This table contains calculated ionisation energy, band gap and electron affinity for 12 films with (010) faces. Method: revTPSS. Program: VASP 6.6.1. All structures had been relaxed with r2SCAN before these calculations.

| crystal | crystal structure | film | ionisation energy (eV) | band gap (eV) | electron affinity (eV) |
|---|---|---|---|---|---|
| PbF2(010) | Pnma | 7.7 Å | 6.52 | 4.561 | 2.0 |
| ScTaO4(010) | P-1 | 5.1 Å | 3.75 | 2.689 | 1.1 |
| Al2GaAs2P(010) | Imm2 | 5.9 Å | 5.42 | 0.518 | 4.9 |
| CaC2(010) | C2/c | 8.2 Å | 5.38 | 2.277 | 3.1 |
| PbTe(010) | NiAs type | 15.5 Å | 4.73 | 0.479 | 4.2 |
| V2O5(010) | Pmmn | 17.5 Å | 6.58 | 1.070 | 5.5 |
| Cd3Se2S(010) | Cmc2_1 | 11.0 Å | 5.80 | 1.425 | 4.4 |
| In3AsP2(010) | Imm2 | 18.9 Å | 5.01 | 0.772 | 4.2 |
| PbSO3(010) | P2_1/m | 8.0 Å | 5.97 | 2.725 | 3.2 |
| In3Sb2As(010) | Imm2 | 6.8 Å | 4.79 | 0.340 | 4.4 |
| KClO3(010) | P2_1/m | 5.6 Å | 6.91 | 5.906 | 1.0 |
| ZrHfO4(010) | Pc | 15.7 Å | 7.25 | 3.919 | 3.3 |

Across the table, the electron affinity ranges from 1.0 eV for KClO3(010) to 5.5 eV for V2O5(010). A larger band gap mostly goes with a smaller electron affinity in this set. The tendency does not hold in every case. Compare V2O5(010) and PbTe(010): the former has the larger band gap (1.070 eV against 0.479 eV), but its electron affinity is larger (5.5 eV against 4.2 eV). ScTaO4(010) and PbSO3(010) have nearly the same band gap (2.689 eV and 2.725 eV), but their electron affinity differs clearly: 1.1 eV and 3.2 eV. Among the 3 crystals that contain arsenic, the electron affinity averages 4.5 eV. The other crystals average 3.1 eV.